Computed defect formation energy, maximum shift of a host atom and outward shift of the neighbours in point defects in crystals that contain yttrium

In this table you will find 6 point defects in crystals that contain yttrium. I computed their defect formation energy, maximum shift of a host atom and outward shift of the neighbours with PET-MAD-S 1.6+D3(BJ), running UPET 0.3.1.

| crystal | crystal structure | defect | defect formation energy (eV) | max. shift of a host atom (Å) | mean outward shift of neighbours (Å) |
|---|---|---|---|---|---|
| Y2ScInN4 | R3m | Sc-on-In antisite, cell of 32 atoms | -4.27 | 0.044 | -0.040 |
| YSc2GaN4 | R3m | Sc-on-Y antisite, cell of 32 atoms | -0.72 | 0.094 | -0.073 |
| Y9Sc2InN12 | C2/m | Sc-on-Y antisite (site 2 of 4), cell of 24 atoms | -0.10 | 0.112 | -0.075 |
| YSc4N5 | Immm | N vacancy (site 1 of 3), cell of 29 atoms | 4.54 | 0.112 | 0.104 |
| LuY2ScO6 | R3 | Sc-on-Y antisite (site 1 of 2), cell of 30 atoms | 0.18 | 0.152 | -0.125 |
| YTeF | R-3m | F vacancy, cell of 23 atoms | 4.84 | 0.656 | -0.275 |

If we sort the table by maximum shift of a host atom, the Sc-on-In antisite in Y2ScInN4 comes at one end with 0.044 Å and the F vacancy in YTeF at the other with 0.656 Å. Where the maximum shift of a host atom is larger, the defect formation energy is mostly higher as well. Compare the Sc-on-Y antisite in LuY2ScO6 and the N vacancy in YSc4N5. The maximum shift of a host atom is 0.152 Å for the Sc-on-Y antisite in LuY2ScO6 and 0.112 Å for the N vacancy in YSc4N5, the defect formation energy 0.18 eV and 4.54 eV. Here the crystal with the larger maximum shift of a host atom has the lower defect formation energy, contrary to the trend.

I treat all defects as neutral, with energies referred to atoms exchanged with the pure elements.